UPET was used to compute the mean nearest-neighbour distance and density of 6 crystals of three elements with PET-OMAD-S. The table collects the results. The mean atomic mass is bookkeeping. It follows from the formula of each crystal.

| crystal | mean nearest-neighbour distance (Å) | density (g/cm³) | mean atomic mass (u) |
|---|---|---|---|
| Zn5CdO6 (P3m1) | 1.980 | 5.95 | 44.61 |
| Zr2CN (P-3m1) | 2.303 | 7.07 | 52.12 |
| TaInO4 (P2/c) | 1.965 | 8.24 | 59.96 |
| Mg2PtPb (P6_3/mmc) | 2.699 | 9.19 | 112.72 |
| HfTiC2 (R-3m) | 2.211 | 9.37 | 62.59 |
| Hf4CN3 (I4/mmm) | 2.249 | 13.77 | 96.00 |

Hf4CN3 has the highest density in the table, at 13.77 g/cm³. Zn5CdO6 has the lowest, at 5.95 g/cm³. In most cases, the crystal with the higher mean atomic mass also has the higher density. Not every crystal fits. Mg2PtPb has a higher mean atomic mass than HfTiC2, 112.72 u against 62.59 u. Yet its density is lower, 9.19 g/cm³ against 9.37 g/cm³. Split the table in two. The 3 crystals that contain carbon average 10.07 g/cm³ in density, the rest 7.79 g/cm³.